For 8 crystals that contain germanium, the volume per atom and phonon-limited resistivity at 300 K were calculated in the unnamed plane-wave code at the PBEsol level and are listed in the table.

| crystal | volume per atom (Å³) | resistivity from phonons at 300 K (μΩ cm) |
|---|---|---|
| LaAl2Ge2 (P-3m1) | 22.01 | 21.7 |
| SrCuPdGe2 (I-4m2) | 18.76 | 24.0 |
| Sc2GeS (R-3m) | 18.65 | 34.3 |
| LiAuGe (P6_3/mmc) | 16.27 | 20.1 |
| ZrCuGe2 (P4/nmm) | 16.09 | 22.6 |
| Ta2Si3Ge (Amm2) | 14.77 | 10.0 |
| V2Si3Ge (Amm2) | 12.94 | 11.5 |
| Cu7Ge (Fm-3m) | 11.74 | 5.8 |

At the two ends of the volume per atom range are LaAl2Ge2, with 22.01 Å³, and Cu7Ge, with 11.74 Å³. The phonon-limited resistivity at 300 K mostly follows the volume per atom. A crystal whose volume per atom is larger usually also has a higher phonon-limited resistivity at 300 K. LaAl2Ge2 goes against this tendency. Its volume per atom is larger than that of Sc2GeS (22.01 Å³ against 18.65 Å³), yet its phonon-limited resistivity at 300 K is lower (21.7 μΩ cm against 34.3 μΩ cm).